## Band gaps across crystals of four elements

We ran LDA calculations in GPAW 26.7.0 on 9 crystals of four elements, and the table shows the resulting band gaps. These calculations start from structures that had already been relaxed with PBE. Note on the columns: the mean atomic mass follows from the formula alone and does not depend on the calculations.

| crystal | band gap (eV) | mean atomic mass (u) |
|---|---|---|
| Si2GeSn3O12 (P2) | 1.8 | 37.6 |
| ZrHfTi2O8 (Pmmm) | 1.8 | 41.1 |
| Li2NbBiO6 (Amm2) | 0.3 | 41.2 |
| TiNbSn2O6 (P4/mmm) | 0.0 | 47.4 |
| SiGeTeS3 (P2) | 1.6 | 54.1 |
| Al6Sb2As3P (Cm) | 0.8 | 55.1 |
| Cu3TeS3Cl (R3m) | 0.5 | 56.2 |
| PdPtSiGe (P2_1/m) | 0.0 | 100.6 |
| Fe2CuAuBi2 (P-4m2) | 0.0 | 131.7 |

SiGeTeS3 and Al6Sb2As3P match closely in mean atomic mass (54.1 u versus 55.1 u) but are well apart in band gap, where SiGeTeS3 has 1.6 eV and Al6Sb2As3P has 0.8 eV. Crystals with a higher mean atomic mass mostly have a smaller band gap, although the trend is not strict.

One exception to this is Cu3TeS3Cl, which has a higher mean atomic mass than TiNbSn2O6 (56.2 u against 47.4 u), yet its band gap of 0.5 eV is larger than the 0.0 eV of TiNbSn2O6. A further exception is found in SiGeTeS3 and Li2NbBiO6, where SiGeTeS3 has the higher mean atomic mass of the two (54.1 u versus 41.2 u) while its band gap (1.6 eV) is larger than that of Li2NbBiO6 (0.3 eV).

Measured band gaps are usually larger than those calculated with LDA. The calculations cannot confirm that all of these crystals can be produced, and some of them have so far existed only on paper.